Given below are surface energy and density of states near the Fermi level of 7 films that contain lanthanum, as calculated with PBEsol using the unnamed code.

| crystal | crystal structure | film | surface energy (J/m²) | DOS within 0.2 eV of the Fermi level (states/eV per atom) |
|---|---|---|---|---|
| La2BiTe(101) | I4_1/amd | 11.6 Å | 0.8 | 0.45 |
| La3Sc(100) | Imm2 | 5.4 Å | 1.0 | 1.89 |
| LaIrP(110) | I4_1md | 5.8 Å | 1.2 | 0.48 |
| Ba3LaAs2(100) | Immm | 4.7 Å | 0.4 | 1.54 |
| LaAgSb2(100) | P4/nmm | 4.4 Å | 0.9 | 0.41 |
| La4InTe3(100) | I4/mmm | 9.6 Å | 0.6 | 0.53 |
| LaRhSi(001) | P2_13 | 9.5 Å | 1.5 | 0.76 |

No consistent trend links the surface energy to the density of states near the Fermi level across these crystals. Of all entries, La3Sc(100) has the highest density of states near the Fermi level (1.89 states/eV per atom) and LaAgSb2(100) the lowest (0.41 states/eV per atom).